Calculated values of maximum atomic spin moment and gap between filled and empty levels for 8 point defects in crystals that contain niobium are collected in the table. The calculations used PBE in GPAW 26.7.0. The crystal structures were relaxed beforehand with another method, PBEsol.

```
crystal      crystal structure                               defect  max. spin moment of an atom (μB)  gap between filled and empty levels (eV)
Sc2TaNbO8                   P2           Hf-doped, cell of 24 atoms                               0.3                                      0.00
ScNbPb2O6                 Amm2                              16.7% N                               0.3                                      0.00
Li2TaNbO6                   R3           Ti-doped, cell of 40 atoms                               0.1                                      0.00
NbCu3S4                  P-43m  Nb-on-Cu antisite, cell of 32 atoms                               0.7                                      0.06
LaNbO4                    C2/c    Nb interstitial, cell of 25 atoms                               0.3                                      0.15
LiNbF6                     R-3           Mo-doped, cell of 32 atoms                               0.8                                      0.17
YNbO4                     C2/c                              6.25% N                               0.2                                      0.55
TaNbAl2N4O2                 P1           Si-doped, cell of 30 atoms                               0.2                                      0.62
```

The gap between filled and empty levels does not follow the maximum atomic spin moment in any clear way across these crystals.